### Calculated mean nearest-neighbour distance and density for crystals that contain ruthenium

We calculate the mean nearest-neighbour distance and density of 17 crystals that contain ruthenium with HSE06 in the unnamed code and collect the values in the table below. The formula alone fixes the mean atomic mass, so it is not a calculated result.

```
crystal,mean atomic mass (u),mean nearest-neighbour distance (Å),density (g/cm³)
Al5Ru (Pmmm),39.3,2.590,4.36
Sr2ScRuO6 (Fm-3m),41.7,2.116,5.49
Ba2LiRuO6 (Fm-3m),47.9,2.090,6.12
Al2Ru (Fddd),51.7,2.560,6.30
ZrRuSi (Ima2),73.5,2.566,7.80
Al6CoRh2Ru3 (Cmmm),60.8,2.534,7.86
TiRu2MoN4 (P3m1),50.2,2.025,8.43
TiCu4Ru (F-43m),67.2,2.513,8.81
RuGe (Pnma),86.8,2.500,9.97
RuGe (P2_13),86.8,2.437,10.26
NbRu (Cmmm),97.0,2.687,10.36
NbRuMo2 (P4/mmm),96.5,2.715,10.40
Al3Ru3W2 (P-6m2),94.0,2.652,10.94
RuPb2 (P4/mmm),171.8,2.846,12.08
Ru3Mo (P6_3/mmc),99.8,2.658,12.10
Ta2CrRuN2 (P4mm),90.5,2.097,13.25
Ru2WMo (P4/mmm),120.5,2.714,13.87
```

A larger mean nearest-neighbour distance tends to go with a higher mean atomic mass. Al5Ru breaks the pattern relative to Ta2CrRuN2. Its mean nearest-neighbour distance is larger (2.590 Å against 2.097 Å), and still its mean atomic mass is lower (39.3 u against 90.5 u). The mean nearest-neighbour distance ranges from 2.025 Å for TiRu2MoN4 to 2.846 Å for RuPb2.